# Work function, surface energy and density of states near the Fermi level across films that contain oxygen

The table below holds calculated values of work function, surface energy and density of states near the Fermi level for 13 films that contain oxygen. All of them come from PBEsol runs in GPAW.

```
crystal       crystal structure    film  work function (eV)  surface energy (J/m²)  DOS within 0.2 eV of the Fermi level (states/eV per atom)
TiVO4(010)                 Cmmm   6.5 Å                5.18                    0.3                                                       0.24
TaFeO4(001)              P2_1/c  10.2 Å                5.69                    1.2                                                       0.39
CrPbO4(010)                Cmmm  13.4 Å                5.91                    0.5                                                       0.42
TiNbO4(100)                Cmmm   9.9 Å                4.80                    1.0                                                       0.43
TaNb3O8(010)               Cmmm  10.4 Å                3.79                    1.1                                                       0.45
IrWO4(001)               P2_1/c   7.8 Å                4.87                    1.4                                                       0.45
NbFeO4(100)                Cmmm   9.8 Å                5.55                    1.1                                                       0.47
WSO(100)                   Cmmm  13.8 Å                4.76                    0.9                                                       0.61
Ti3O2(10-11)               R-3c   8.4 Å                2.92                    2.0                                                       0.63
PtRhO4(010)                Cmmm   6.4 Å                6.60                    1.1                                                       0.66
Ti2NO(11-20)               R-3m   7.5 Å                3.16                    2.6                                                       0.70
TiRuO4(110)              I4_1md   6.9 Å                6.32                    1.4                                                       0.78
OsO2(100)                rutile   4.5 Å                5.38                    2.1                                                       0.88
```

The density of states near the Fermi level ranges from 0.24 states/eV per atom for TiVO4(010) to 0.88 states/eV per atom for OsO2(100). In most pairs of crystals, the one with the higher density of states near the Fermi level also has the higher surface energy. WSO(100) and TaFeO4(001) go against this tendency: WSO(100) has the higher density of states near the Fermi level (0.61 states/eV per atom against 0.39 states/eV per atom), yet its surface energy is lower (0.9 J/m² against 1.2 J/m²).